This entry collects 8 crystals of four elements. For each one, the bulk modulus and volume per atom were calculated with PBE, and the runs were done in GPAW.

```
crystal	structure	bulk modulus (GPa)	volume per atom (Å³)
AlAgSeS	I2_12_12_1	57	23.403
MgZn2Se2S	I-4m2	56	23.412
NaAgBrCl	R3m	28	24.403
Cd2HgSeS2	P3m1	50	27.464
MgZnBeTe3	P3m1	43	28.658
In4SbAs2P	P-42m	48	30.191
AlGaBiSb	R3m	41	31.615
Sr2TlAsI2	P-6m2	23	39.035
```

The volume per atom spans a range from 23.403 Å³ for AlAgSeS up to 39.035 Å³ for Sr2TlAsI2, which mark the smallest and largest values in the set. As a rough rule in this set, the higher the bulk modulus, the smaller the volume per atom, with some pairs breaking the pattern.

A case that breaks the pattern is In4SbAs2P. Its bulk modulus of 48 GPa is higher than the 28 GPa of NaAgBrCl, and yet its volume per atom, at 30.191 Å³, is larger than the 24.403 Å³ of NaAgBrCl. Among these crystals, 3 contain selenium. Their mean volume per atom is 24.760 Å³, while the rest have a mean volume per atom of 30.780 Å³.